The minimum optical phonon frequency, maximum zone-centre phonon frequency without LO shift and shear modulus of 10 crystals that contain oxygen were computed at the MACE-MPA-0 level with MACE 0.3.16. The table below collects the results.

```
crystal     structure  min. optical phonon at Γ (cm⁻¹)  max. phonon at Γ, no LO shift (cm⁻¹)  shear modulus (GPa)
Sr2Tl2CuO6       Cmce                           -55.02                                 577.3                   39
Sr2HfTaO6        C2/m                            48.86                                 688.5                   48
Zr3GeO8         P-43m                           120.01                                 712.0                   82
YNbO4          P2_1/c                          -178.48                                 769.3                   77
GdYO2             R3m                            77.51                                 335.8                   30
LiZn3SbO6        R-3c                            59.31                                 750.9                   50
V3PbO8           Cmmm                          -134.17                                 714.3                   82
ZrPb2O6         P-3m1                            75.53                                 472.9                   47
LaY2ScO6           R3                           124.22                                 587.2                   60
K2TaBiO6       P4/mmm                          -154.17                                 690.1                   80
```

Crystals with a higher maximum zone-centre phonon frequency without LO shift mostly had a higher shear modulus as well. Against this tendency, the shear modulus of LiZn3SbO6 (50 GPa) was lower than that of K2TaBiO6 (80 GPa), even though its maximum zone-centre phonon frequency without LO shift was higher (750.9 cm⁻¹ against 690.1 cm⁻¹). Imaginary phonon frequencies were listed in the table as negative numbers. Where such a value appeared, the structure was taken to be unstable in this form. Calculations of this kind did not show whether all of these crystals can be made, and some exist only on paper.